### Minimum optical phonon frequency and formation energy of crystals that contain nitrogen

Calculations with PET-OMat-S in UPET gave the minimum optical phonon frequency and formation energy of the 6 crystals that contain nitrogen listed here.

<table>
<tr><th>crystal</th><th>structure</th><th>min. optical phonon at Γ (cm⁻¹)</th><th>formation energy (eV/atom)</th></tr>
<tr><td>Ru3CN2</td><td>Amm2</td><td>-152</td><td>0.6568</td></tr>
<tr><td>TiCrRu2N2</td><td>P4mm</td><td>-209</td><td>0.1034</td></tr>
<tr><td>AlB2PN2</td><td>Cm</td><td>-75</td><td>-0.6091</td></tr>
<tr><td>Hf2Ta3N5</td><td>R-3m</td><td>73</td><td>-1.2732</td></tr>
<tr><td>ZrHfN2</td><td>R3m</td><td>110</td><td>-1.5045</td></tr>
<tr><td>ZrHfTiN3</td><td>Imm2</td><td>137</td><td>-1.7776</td></tr>
</table>

A higher formation energy mostly went together with a lower minimum optical phonon frequency. Not every crystal followed this tendency. Ru3CN2, with a formation energy of 0.6568 eV/atom, had a higher formation energy than TiCrRu2N2 (0.1034 eV/atom), yet its minimum optical phonon frequency of -152 cm⁻¹ was higher than the -209 cm⁻¹ of TiCrRu2N2. The 3 crystals that contain hafnium had a mean formation energy of -1.5184 eV/atom, the others a mean of 0.0504 eV/atom.

Imaginary frequencies were listed as negative numbers in the phonon table. Where one appeared, the structure was not stable in the form given. Whether every one of these crystals can be made was not shown by these calculations. Some of them exist only on paper.